# Crystals of four elements: volume per atom, maximum zone-centre phonon frequency without LO shift and band gap

The table below lists the volume per atom, maximum zone-centre phonon frequency without LO shift and band gap of 11 crystals of four elements, all calculated with r2SCAN+D3(BJ) in GPAW.

| crystal | structure | volume per atom (Å³) | max. phonon at Γ, no LO shift (cm⁻¹) | band gap (eV) |
|---|---|---|---|---|
| Ca2H2BrCl | P4mm | 17.662 | 1055 | 4.44 |
| Mg3HgSe2S2 | P3m1 | 24.972 | 375 | 1.69 |
| AlGaSbP | Pmm2 | 24.189 | 407 | 0.63 |
| GaTlAsP | Pmm2 | 24.691 | 327 | 0.00 |
| Al3BAs2P2 | P3m1 | 19.280 | 683 | 0.98 |
| Na2Ag2TeSe | P4mm | 22.943 | 178 | 0.66 |
| AlGaInP3 | P3m1 | 21.911 | 448 | 1.59 |
| W2Te2SeS | P3m1 | 22.075 | 395 | 0.59 |
| Zn3HgSe2S2 | P3m1 | 22.288 | 334 | 1.22 |
| K2Ag2TeSe | P4mm | 27.263 | 149 | 1.11 |
| ZnHg2Te2S | P3m1 | 29.446 | 260 | 0.00 |

The maximum zone-centre phonon frequency without LO shift ranges from 149 cm⁻¹ for K2Ag2TeSe up to 1055 cm⁻¹ for Ca2H2BrCl. Sort the crystals by volume per atom, and their maximum zone-centre phonon frequencies without LO shift mostly run the other way. With a volume per atom of 24.972 Å³, Mg3HgSe2S2 outranks Na2Ag2TeSe at 22.943 Å³. Its maximum zone-centre phonon frequency without LO shift, however, comes out higher: 375 cm⁻¹ for Mg3HgSe2S2 against 178 cm⁻¹ for Na2Ag2TeSe. The mean maximum zone-centre phonon frequency without LO shift reaches 246 cm⁻¹ in the 4 crystals that contain tellurium and 518 cm⁻¹ in the remaining crystals.